# Minimum direct gaps of crystals that contain zinc

We calculate the minimum direct gaps of 15 crystals that contain zinc. We use HSE06 and run the calculations in VASP 6.6.1. The table below shows the results. We take the structures as relaxed with PBEsol. We list the mean atomic mass for comparison. It comes from the formula, not from the calculations.

```
crystal	mean atomic mass (u)	minimum direct gap (eV)
Zn2CdSeS2 (I-4m2)	64	2.50
SrZnSbF (P4/nmm)	73	0.64
CaMgZn4As4 (P2/m)	63	0.92
ZnPb4Te4Se (R3m)	148	1.06
ZnSiN2 (R3m)	30	1.98
ZnPbTeSe (R3m)	120	1.93
Sc2ZnGeO6 (P-6m2)	32	1.45
LiZnPSe4 (I-4)	60	3.02
MgZnSi2O6 (R3)	24	6.80
Zn2MoSiO7 (Cm)	33	3.78
ZnCr2O4 (I4_1/amd)	33	4.34
Mg2ZnO3 (I4/mmm)	27	5.14
Sr3ZnO4 (Pm-3m)	49	1.38
Y6ZnSiN8 (Pm)	46	2.27
ZnHgSe2 (P-4m2)	106	0.89
```

The minimum direct gap of MgZnSi2O6 is 6.80 eV. This is the largest value here. The smallest value belongs to SrZnSbF, at 0.64 eV. Crystals with a higher mean atomic mass mostly have a smaller minimum direct gap.

An exception is LiZnPSe4 against Sc2ZnGeO6: LiZnPSe4 has the higher mean atomic mass of the two (60 u against 32 u), yet its minimum direct gap of 3.02 eV is larger than that of Sc2ZnGeO6 (1.45 eV). The mean minimum direct gap is 4.29 eV for the 3 crystals that contain magnesium and 2.10 eV for all others.